Calculated net spin moment per atom and band gap on the k-point mesh of crystals that contain iron

The table lists the net spin moment per atom and band gap on the k-point mesh of 9 crystals that contain iron, calculated with r2SCAN in VASP 6.6.1. The calculations used structures that had previously been relaxed with PBE+U. Zero stands for any gap under 0.1 eV. The mean atomic mass follows from the formula alone and does not come from the calculations.

```
crystal,structure,net moment per atom (μB),gap on the k-point mesh (eV),mean atomic mass (u)
Fe2AsO5,C2/c,0.00,0.00,33.3
NaFe3Ir4O12,Immm,0.38,0.00,57.6
FeReO4,C2/m,0.67,0.00,51.0
Rb2V2FeO7,P-42_1m,0.33,0.46,36.7
Cs4MnFe3F12,R-3m,0.05,0.66,49.1
Rb5VFe2O6,I-42d,0.43,0.90,49.0
KFeBO3,P2_12_12_1,0.00,0.97,25.6
Rb3Mg2FeF9,P6_3/mmc,0.27,1.06,35.5
Ca2FePO6,Cmc2_1,0.00,1.08,26.3
```

Despite a similar mean atomic mass, 49.1 u for Cs4MnFe3F12 and 49.0 u for Rb5VFe2O6, the two crystals differ clearly in net spin moment per atom: 0.05 μB against 0.43 μB. Crystals with a higher mean atomic mass tend to have a larger net spin moment per atom as well. A departure from this pattern appears for Cs4MnFe3F12 and Rb2V2FeO7. The mean atomic mass is higher for Cs4MnFe3F12 (49.1 u) than for Rb2V2FeO7 (36.7 u), yet the net spin moment per atom is smaller for Cs4MnFe3F12 (0.05 μB) than for Rb2V2FeO7 (0.33 μB).